### Computed net spin moments per atom of crystals that contain zinc

Values of net spin moments per atom were calculated for 16 crystals that contain zinc using PBE in CP2K and are tabulated here. All structures had previously been relaxed with PBEsol. No calculation is needed for the mean atomic mass, which is fixed by the formula.

```
crystal       structure  net moment per atom (μB)  mean atomic mass (u)
Mn3ZnO7             R-3                     0.818                 31.11
TiZn2Ni2SiO8       Imm2                     0.286                 32.29
Mn2ZnO4        I4_1/amd                     1.143                 34.18
ZnNi2O4          I4_1/a                     0.286                 35.25
ZnCu2SiO4         P-3m1                     0.000                 35.57
ZnNiO2            P-4m2                     0.001                 39.02
Zn5CoO6            P3m1                     0.253                 40.15
Zn3CuO4              Cm                     0.000                 40.46
ZnFe2Co4Si         R-3m                     1.254                 55.11
MnZn4Ni3         P4/mmm                     0.369                 61.57
ZnCo            WC type                     0.688                 62.16
NbZn2Ni9         P4/mmm                     0.166                 62.66
MnZnAs           P4/nmm                     0.000                 65.08
Ti2ZnAg          P4/mmm                     0.332                 67.25
LaMnZn2          P4/mmm                     0.839                 81.15
ZnCoTe2          P4/mmm                     0.000                 94.88
```

Sorting by net spin moment per atom does not produce any recognizable order in the mean atomic mass.